We calculated the effective electron mass and band gap of 7 crystals of four elements with SG4. The calculations were run in VASP 6.6.1. The results are in the table. Before these calculations, the structures had been relaxed with a different method, r2SCAN. The mean atomic mass follows from the formula alone. It is not a result of the calculations.

| crystal | structure | mean atomic mass (u) | electron mass (mₑ) | band gap (eV) |
|---|---|---|---|---|
| Mg2TiSnO6 | R3 | 31.1 | 0.88 | 3.193 |
| AlIn2Cu3O6 | C2/m | 45.3 | 0.53 | 0.742 |
| ScIn2Cu3O6 | C2/m | 46.8 | 0.62 | 1.074 |
| GaIn2Cu3O6 | C2/m | 48.8 | 0.48 | 0.459 |
| HfGeN2O | Cc | 59.0 | 0.70 | 3.524 |
| Na3TaSe3S | R3m | 64.9 | 2.26 | 2.836 |
| Ba2Sr2P2O | I4/mmm | 75.4 | 0.21 | 0.559 |

HfGeN2O has the largest band gap in the table, at 3.524 eV. GaIn2Cu3O6 has the smallest band gap, at 0.459 eV. Crystals with a larger band gap mostly have a larger effective electron mass as well. This is a trend, not a strict rule. The trend does not hold for HfGeN2O and Na3TaSe3S. HfGeN2O has a band gap of 3.524 eV and Na3TaSe3S one of 2.836 eV. Still, the effective electron mass of HfGeN2O is smaller: 0.70 mₑ against 2.26 mₑ. Taking only the 3 crystals that contain indium, the mean band gap is 0.758 eV. Taking all the others, it is 2.528 eV.

We cannot tell from these calculations whether every crystal here can be made. Some are only on paper.